**Computed change in volume per atom, distance to the site's neighbours and maximum gap near the Fermi level in calcium-doped crystals**

The change in volume per atom, distance to the site's neighbours and maximum gap near the Fermi level shown below were computed for 10 calcium-doped crystals using r2SCAN in VASP.

```
crystal    crystal structure                      defect  change in volume (%)  mean distance to neighbours (Å)  max. gap near the Fermi level (eV)
Sr3AlO4F              I4/mcm  Ca-doped, cell of 36 atoms                 0.187                            2.804                                 5.0
ScAl3O6                   R3  Ca-doped, cell of 40 atoms                 1.026                            2.280                                 5.4
Y3ScO6                    R3  Ca-doped, cell of 30 atoms                 0.336                            2.368                                 5.0
MgSe                wurtzite  Ca-doped, cell of 36 atoms                 1.705                            2.794                                 3.3
LaY2Sc3O9                 Cm  Ca-doped, cell of 30 atoms                 0.927                            2.457                                 3.6
Sc2InN3               I4/mmm  Ca-doped, cell of 30 atoms                 1.645                            2.397                                 1.2
GaN                 wurtzite  Ca-doped, cell of 36 atoms                 2.790                            2.243                                 2.1
SnO2                P4_2/mnm  Ca-doped, cell of 24 atoms                 3.713                            2.249                                 2.0
K2NaAlF6               Fm-3m  Ca-doped, cell of 40 atoms                 5.029                            2.251                                 7.8
YSb              zinc blende  Ca-doped, cell of 32 atoms                 0.637                            3.141                                 1.7
```

At one end of the range stands Ca-doped YSb, with a distance to the site's neighbours of 3.141 Å, and at the other Ca-doped GaN, with 2.243 Å. A larger change in volume per atom generally goes along with a smaller distance to the site's neighbours in this set. An example of an exception is provided by Ca-doped MgSe and Ca-doped Y3ScO6. The change in volume per atom is larger for Ca-doped MgSe (1.705 %) than for Ca-doped Y3ScO6 (0.336 %), but the distance to the site's neighbours is larger for Ca-doped MgSe, at 2.794 Å against 2.368 Å.